Below are optB88-vdW values of effective electron mass and minimum direct gap for 7 crystals that contain selenium, all calculated with CP2K. The geometries come from a prior relaxation with r2SCAN+D3(BJ).

```
crystal,structure,electron mass (mₑ),minimum direct gap (eV)
InSe,P-6m2,0.070,0.3
InSe,R3m,0.070,0.3
Ga3InSe4,Cm,0.101,0.6
WMo3Se2S6,Imm2,0.644,1.1
W2TeSe2S,Cm,0.516,1.2
HfSn2SeS5,P3m1,0.492,1.3
W3Se2S4,Cm,0.580,1.4
```

For the 3 crystals that contain indium, the mean effective electron mass comes to 0.080 mₑ. The other crystals average 0.558 mₑ. A larger effective electron mass mostly goes with a larger minimum direct gap, though not in every case. Compared with HfSn2SeS5, WMo3Se2S6 has a larger effective electron mass (0.644 mₑ versus 0.492 mₑ) and yet a smaller minimum direct gap (1.1 eV versus 1.3 eV).